For 7 crystals of space group C2, the band gaps were calculated with rSCAN, using GPAW, and are summarised in the table. Prior to these calculations, the structures had been relaxed with r2SCAN. Unlike the other values, the mean atomic mass was not calculated but taken from the formula.

| crystal | mean atomic mass (u) | band gap (eV) |
|---|---|---|
| In5As3N2 | 83 | 0.000 |
| HfWSi2Ge2 | 94 | 0.000 |
| TiTaSi2Ge2 | 72 | 0.000 |
| AlIn3As2P2 | 73 | 1.112 |
| Ga5As2P3 | 59 | 1.768 |
| Si2GeSnO8 | 31 | 4.121 |
| TiSi2O6 | 22 | 4.753 |

Crystals with a higher mean atomic mass tend to have a smaller band gap, though not without exceptions. An exception is seen for AlIn3As2P2 and TiTaSi2Ge2: AlIn3As2P2 has the higher mean atomic mass of the two (73 u against 72 u), yet its band gap is larger (1.112 eV against 0.000 eV).